### Layer spacing and mean nearest-neighbour distance of sheets that contain iodine

Each row gives one of 15 sheets that contain iodine, with the layer spacing and mean nearest-neighbour distance calculated with PET-OMat-S+D3(BJ) in UPET 0.3.1.

| crystal | form | layer spacing (Å) | mean nearest-neighbour distance (Å) |
|---|---|---|---|
| AsI3 | 2 layers | 6.8557 | 2.8630 |
| Cd2AsI | turned 180°, I over a hollow | 7.2526 | 2.6898 |
| GaCuI4 | 3 layers | 6.5283 | 2.7454 |
| NiICl | 2 layers | 5.9104 | 2.5253 |
| Bi2I5Br | 2 layers | 6.9040 | 3.0193 |
| PbI2 | 3 layers | 7.0047 | 3.2399 |
| SbI3 | 3 layers | 6.8504 | 3.0181 |
| CdI2 | 3 layers | 6.8703 | 3.0025 |
| YSbI6 | 2 layers | 6.8590 | 3.0212 |
| ThTe2I2 | 3 layers | 7.1356 | 2.9889 |
| BiSbI6 | 2 layers | 6.8783 | 3.0414 |
| HfIN | 2 layers | 10.3968 | 2.4404 |
| Hg3AsSe3SI | 3 layers | 4.8471 | 2.5330 |
| Sb2IBrO2 | 2 layers | 8.6403 | 2.5838 |
| CrI2 | 4 layers | 6.6009 | 2.7304 |

Of the crystals listed, PbI2 has the largest mean nearest-neighbour distance, at 3.2399 Å, and HfIN the smallest, at 2.4404 Å. Across these crystals, the mean nearest-neighbour distance gives no clear guide to the layer spacing.